# Crystals of space group P6/mmm: mean nearest-neighbour distance and density

This table holds 17 crystals of space group P6/mmm. Each row gives the mean nearest-neighbour distance and density, calculated with MACE-MPA-0 in MACE 0.3.16.

```
crystal    mean nearest-neighbour distance (Å)  density (g/cm³)
YbPt5                                    2.760             17.2
LaPt3B                                   2.439             14.2
ThLaRu6B4                                2.365             10.1
ThCd2                                    3.092              9.8
Mo                                       2.547              9.8
LaDyRu6B4                                2.340              9.6
Ni                                       2.332              8.9
LaYRu6B4                                 2.344              8.9
TaSi2                                    2.589              8.7
SmRu3Si2                                 2.559              8.5
ZrCo3B2                                  2.179              7.8
ZrB2                                     2.080              6.0
LaZn3Si2                                 2.687              5.9
CoSi                                     2.349              5.7
Sc                                       3.036              3.1
CaLi9Co2                                 2.677              1.7
Li3N                                     2.008              1.3
```

The density neither rises nor falls in any clear way with the mean nearest-neighbour distance here.